Table of band gaps for crystals that contain strontium

Here are 12 crystals that contain strontium with their band gaps, calculated with LDA using Quantum ESPRESSO. For the geometries, I used structures relaxed with PBEsol. Keep in mind that the mean atomic mass comes from the formula, not from the calculations.

```
crystal            structure  band gap (eV)  mean atomic mass (u)
Sr2VFeO6              P4/mmm          0.000                    38
SrSc2SnO6                R32          1.362                    39
SrNi2Ge2              I4/mmm          0.000                    70
Sr2HfNbO6             P4/mmm          0.000                    54
Sr2ZrRuO6               I4/m          0.000                    46
SrTiO3      cubic perovskite          1.821                    37
SrTi2SnO6               P4mm          1.301                    40
Sr2NbGaO6             P4/mmm          0.756                    43
SrCd2P2                P-3m1          0.655                    75
BaSrHf2O6               Imm2          3.899                    68
Sr2NiWO6               Fm-3m          0.522                    51
BaSrZrHfO6              Pmmm          3.367                    59
```

For these crystals, the mean atomic mass does not follow the band gap in any obvious way. The 3 crystals that contain hafnium have a mean band gap of 2.422 eV, and the others one of 0.713 eV.